SIESTA calculations with PBE gave the work function, maximum atomic spin moment and density of states near the Fermi level of the 6 films with (001) faces that contain nickel set out in the table. The crystal structures had been relaxed beforehand with PBEsol.

| crystal | crystal structure | film | work function (eV) | max. spin moment of an atom (μB) | DOS within 0.2 eV of the Fermi level (states/eV per atom) |
|---|---|---|---|---|---|
| Ni2Pt(001) | Immm | 15.5 Å | 4.01 | 0.84 | 1.56 |
| Fe2Ni3(001) | – | 9 Å, Fe at the surface | 4.39 | 2.82 | 1.22 |
| Ni3Ru2(001) | – | 9 Å, Ru at the surface | 5.04 | 0.52 | 1.58 |
| Ni3Pd2(001) | – | 9 Å, Pd at the surface | 5.05 | 0.76 | 1.49 |
| MnFe2Ni3(001) | P2/m | 18.2 Å | 4.60 | 2.90 | 0.89 |
| Ni(001) | – | 9 Å, Ni at the surface | 4.69 | 0.74 | 1.65 |

The largest maximum atomic spin moment in the table belongs to MnFe2Ni3(001) (2.90 μB), and the smallest to Ni3Ru2(001) (0.52 μB). There is a general tendency in the table for a higher density of states near the Fermi level to go with a smaller maximum atomic spin moment, although it does not hold for every pair. Ni2Pt(001) goes against this: its density of states near the Fermi level is higher than that of Ni3Pd2(001) (1.56 states/eV per atom against 1.49 states/eV per atom), yet its maximum atomic spin moment is larger (0.84 μB against 0.76 μB).